Computed maximum gap near the Fermi level, change in volume per atom and distance to the site's neighbours for point defects in crystals that contain magnesium

For 12 point defects in crystals that contain magnesium, the maximum gap near the Fermi level, change in volume per atom and distance to the site's neighbours were calculated with PBE using VASP and are given below.

| crystal | crystal structure | defect | max. gap near the Fermi level (eV) | change in volume (%) | mean distance to neighbours (Å) |
|---|---|---|---|---|---|
| Sr2MgB2O6 | C2/m | 25% Ge | 2.2 | 6.0 | 1.771 |
| MgZn2O3 | Cm | Br-doped, cell of 36 atoms | 1.4 | 4.9 | 2.545 |
| Mg5ZnO6 | P2/m | F-doped, cell of 24 atoms | 2.8 | 4.2 | 2.257 |
| Mg3Se2S | P3m1 | Cl-doped, cell of 24 atoms | 2.3 | 2.6 | 2.696 |
| MgCd2Se2S | Imm2 | Br-doped, −1.2% biaxial strain in the (001) plane, cell of 30 atoms | 1.0 | 2.6 | 2.877 |
| MgTe | wurtzite | Bi-doped, cell of 36 atoms | 1.1 | 2.0 | 3.162 |
| Mg3ZnO4 | P3m1 | Au-doped, cell of 32 atoms | 1.0 | 2.0 | 2.242 |
| Ba4MgZnAs4 | I222 | 12.5% Cs | 0.9 | 1.6 | 3.602 |
| MgZnO2 | Cm | 5.56% N | 1.1 | 0.6 | 2.034 |
| Mg2ZnO3 | C2/c | Cu-doped, cell of 36 atoms | 1.3 | -0.1 | 2.164 |
| Y4MgZnSe8 | F-43m | S-doped, cell of 28 atoms | 0.7 | -0.9 | 2.689 |
| MgCdSe2 | P3m1 | 25% P | 0.9 | -1.9 | 2.586 |

- Crystals with a larger maximum gap near the Fermi level mostly have a larger change in volume per atom as well.
- Cu-doped Mg2ZnO3 and Br-doped MgCd2Se2S run against this tendency. The maximum gap near the Fermi level is 1.3 eV for Cu-doped Mg2ZnO3 and 1.0 eV for Br-doped MgCd2Se2S, but the change in volume per atom of Cu-doped Mg2ZnO3, -0.1 %, is smaller than that of Br-doped MgCd2Se2S, 2.6 %.
- Another case is F-doped Mg5ZnO6, whose maximum gap near the Fermi level (2.8 eV) is larger than that of Sr2MgB2O6 with 25% Ge (2.2 eV), while its change in volume per atom (4.2 %) is smaller than that of Sr2MgB2O6 with 25% Ge (6.0 %).
- The largest maximum gap near the Fermi level belongs to F-doped Mg5ZnO6 (2.8 eV). The smallest belongs to S-doped Y4MgZnSe8 (0.7 eV).